All values of work function and density of states near the Fermi level in this table come from LDA calculations performed with SIESTA on 6 films that contain yttrium. Prior to computing the properties, each structure was relaxed with r2SCAN.

| crystal | crystal structure | film | work function (eV) | DOS within 0.2 eV of the Fermi level (states/eV per atom) |
|---|---|---|---|---|
| YGa3(111) | Cu3Au type | 9.7 Å | 3.88 | 0.43 |
| Y4InAgHg2(11-20) | R-3m | 7.8 Å | 3.18 | 1.11 |
| YNbN2(11-20) | P6_3/mmc | 4.7 Å | 2.65 | 0.58 |
| Y4HfN5(110) | I4/m | 16.0 Å | 1.30 | 0.16 |
| YRh2Si2(100) | I4/mmm | 6.0 Å | 4.18 | 0.64 |
| YZrN2(11-20) | R-3m | 13.2 Å | 2.14 | 0.28 |

At the upper end of the range of work function lies YRh2Si2(100) with 4.18 eV, and at the lower end Y4HfN5(110) with 1.30 eV. There is a general tendency for the work function to be larger where the density of states near the Fermi level is higher. An exception is Y4InAgHg2(11-20): its density of states near the Fermi level (1.11 states/eV per atom) is higher than that of YGa3(111) (0.43 states/eV per atom), yet its work function, 3.18 eV, is smaller than that of YGa3(111) (3.88 eV). The 3 crystals that contain nitrogen have a mean work function of 2.03 eV, compared with 3.75 eV for the rest.